These are calculated values, not measured ones: volume per atom and density for 10 crystals that contain germanium, computed with PBEsol using VASP. The calculations do not produce the mean atomic mass. It is taken from the formula.

```
crystal	structure	volume per atom (Å³)	mean atomic mass (u)	density (g/cm³)
SiGe2Sn	I-42d	24.491	73	5.0
Ge3C	P-3m1	17.362	57	5.5
TaGeP2Cl	Ima2	20.793	70	5.6
GeSnO4	Pmma	12.190	43	5.8
BaAg2GeSe4	I-42m	25.840	93	6.0
CdAg2GeTe4	I-42m	31.243	114	6.1
Ti2Ni2SiGe	P-4m2	14.276	52	6.1
SiGe2Sn3N8	Cm	11.305	46	6.7
Cu2Ge	P-62m	12.973	67	8.5
Ni3Pd3Si2Ge	P-6	12.601	69	9.1
```

There is a tendency for the volume per atom to be larger where the mean atomic mass is higher. Compare Ni3Pd3Si2Ge with Ge3C: at 69 u against 57 u, the mean atomic mass of Ni3Pd3Si2Ge is higher, while its volume per atom of 12.601 Å³ is smaller than the 17.362 Å³ of Ge3C.